We look at 13 crystals of three elements. The table gives their shear modulus, Debye temperature and maximum zone-centre phonon frequency without LO shift. The values were calculated in VASP with PBE.

```
crystal,shear modulus (GPa),elastic Debye temperature (K),"max. phonon at Γ, no LO shift (cm⁻¹)"
Fe3Co2Pt (P4/mmm),82.70,399.2,264
LiCrRu2 (Heusler),74.63,421.9,501
HfPtSi (half-Heusler),65.82,296.1,252
Sr2CaO3 (P-3m1),59.11,473.7,454
Ga2AsP (R3m),45.55,369.7,337
ZrAl2Sn (Pmm2),44.38,348.3,245
GaH2F (P4/mmm),41.15,520.5,1687
YPdBi (half-Heusler),36.87,231.3,151
Al2CuAg (Pmm2),34.80,321.6,308
TiHgN2 (P3m1),33.22,282.9,787
ScH2F (P4/mmm),26.79,518.3,1425
Zn2CdTe3 (P3m1),18.33,192.5,177
Hg4SeS3 (P3m1),14.71,157.3,257
```

There is a trend. A higher Debye temperature tends to go with a higher maximum zone-centre phonon frequency without LO shift. The trend fails for Fe3Co2Pt and TiHgN2. Their Debye temperature values are 399.2 K and 282.9 K. Their maximum zone-centre phonon frequency without LO shift values are 264 cm⁻¹ and 787 cm⁻¹. The maximum zone-centre phonon frequency without LO shift of Fe3Co2Pt is lower, although its Debye temperature is higher.